Values for band gap and volume per atom of 8 crystals of space group Pmm2 that contain oxygen come from r2SCAN calculations run in VASP. The mean atomic mass column is taken from the formula, not calculated.

| crystal | band gap (eV) | mean atomic mass (u) | volume per atom (Å³) |
|---|---|---|---|
| RuPbBi2O6 | 0.0 | 82 | 16.43 |
| ZrHfPb2O6 | 2.6 | 78 | 14.39 |
| TiPbBi2O6 | 1.8 | 77 | 17.09 |
| Ba2TiPbO6 | 0.6 | 63 | 14.48 |
| K2In2TeSO2 | 0.0 | 62 | 26.70 |
| Ba2SrTi3O9 | 2.2 | 43 | 12.61 |
| SiGe3O8 | 3.1 | 31 | 8.95 |
| Ti3NbO8 | 0.0 | 30 | 17.47 |

Where the volume per atom is larger, the band gap is mostly smaller. ZrHfPb2O6 breaks the pattern relative to Ba2SrTi3O9, with a larger volume per atom (14.39 Å³ vs 12.61 Å³) but a larger band gap (2.6 eV vs 2.2 eV). ZrHfPb2O6 and Ba2TiPbO6 have nearly the same volume per atom (14.39 Å³, 14.48 Å³) but clearly different band gap: 2.6 eV vs 0.6 eV.